Table of minimum direct gap and lattice parameter c: crystals of space group Cmme

For 7 crystals of space group Cmme, the minimum direct gap and lattice parameter c given here were computed at the PBE level using VASP.

<table>
<tr><th>crystal</th><th>minimum direct gap (eV)</th><th>c (Å)</th></tr>
<tr><td>CuAuO</td><td>0.173</td><td>4.3866</td></tr>
<tr><td>LiCuO</td><td>1.341</td><td>4.4148</td></tr>
<tr><td>NaAuSe</td><td>2.135</td><td>4.9311</td></tr>
<tr><td>AgAuSe</td><td>1.419</td><td>5.4504</td></tr>
<tr><td>Pb2ClOF</td><td>2.745</td><td>5.8860</td></tr>
<tr><td>Cd2ClOF</td><td>0.938</td><td>6.0142</td></tr>
<tr><td>Mg3AsP</td><td>0.673</td><td>6.1154</td></tr>
</table>

Of all entries, Pb2ClOF shows the largest minimum direct gap (2.745 eV). At the other end stands CuAuO, with 0.173 eV. Comparing the lattice parameter c with the minimum direct gap across the table reveals no consistent pattern.